Computed distance to the site's neighbours and change in volume per atom for a set of point defects in crystals that contain molybdenum

The table below lists the distance to the site's neighbours and change in volume per atom of 7 point defects in crystals that contain molybdenum. All values were calculated with r2SCAN using the unnamed plane-wave code.

<table>
<tr><th>crystal</th><th>crystal structure</th><th>defect</th><th>mean distance to neighbours (Å)</th><th>change in volume (%)</th></tr>
<tr><td>PtMo3</td><td>Pm-3n</td><td>W-doped, cell of 32 atoms</td><td>2.899</td><td>0.06</td></tr>
<tr><td>NiMoO4</td><td>P2/c</td><td>Cu-doped, cell of 24 atoms</td><td>2.058</td><td>0.52</td></tr>
<tr><td>Ti3MoSi8</td><td>Imm2</td><td>Mg-doped, cell of 60 atoms</td><td>2.702</td><td>0.81</td></tr>
<tr><td>ReMoO6</td><td>P4mm</td><td>Ta-doped, cell of 32 atoms</td><td>1.977</td><td>1.56</td></tr>
<tr><td>WMo2C3</td><td>P-6m2</td><td>Hf-doped, cell of 24 atoms</td><td>2.278</td><td>1.76</td></tr>
<tr><td>W3MoSi8</td><td>P2/m</td><td>6.25% In</td><td>2.709</td><td>2.81</td></tr>
<tr><td>CaMo2PbO8</td><td>I-4</td><td>12.5% Cl</td><td>2.438</td><td>11.92</td></tr>
</table>

No clear connection between the distance to the site's neighbours and the change in volume per atom can be seen among the crystals listed. Of all the crystals listed, W-doped PtMo3 has the largest distance to the site's neighbours, at 2.899 Å. The smallest distance to the site's neighbours belongs to Ta-doped ReMoO6, at 1.977 Å. On average, the distance to the site's neighbours is 2.158 Å for the 3 crystals that contain oxygen and 2.647 Å for the rest.